# Crystals that contain indium compared by band gaps

For this comparison I took 14 crystals that contain indium and calculated their band gaps with HSE06, using the unnamed code. Before these calculations, I had relaxed the crystal structures with r2SCAN. The mean atomic mass in the table follows from the formula alone, not from any calculation.

```
crystal               mean atomic mass (u)  band gap (eV)
AlInO3 (R32)                            38           4.26
Zn2GaIn3O8 (R-3m)                       48           3.12
ScAlInN3 (P3m1)                         38           2.45
ScInCu2O4 (P-3m1)                       44           2.11
AlInP2 (R3m)                            51           1.94
La2Sc2Ga2InN7 (Imm2)                    51           1.54
In2CuPSe2 (I-4m2)                       80           0.80
In3SbP2 (I-4m2)                         88           0.59
In2AgAsSe2 (I-4m2)                      95           0.55
In8Ag3Au (Pm-3m)                       120           0.00
GaIn4Bi2P3 (Imm2)                      104           0.00
In3NiCu (P3m1)                          93           0.00
InAu3 (Fm-3m)                          176           0.00
InMo3Te3 (P6_3/m)                      112           0.00
```

As a rule of thumb, the band gap and the mean atomic mass pull in opposite directions here: where the band gap is larger, the mean atomic mass tends to be lower. The rule does not hold for Zn2GaIn3O8 compared with ScAlInN3. Its band gap is larger (3.12 eV versus 2.45 eV), but its mean atomic mass is higher (48 u versus 38 u).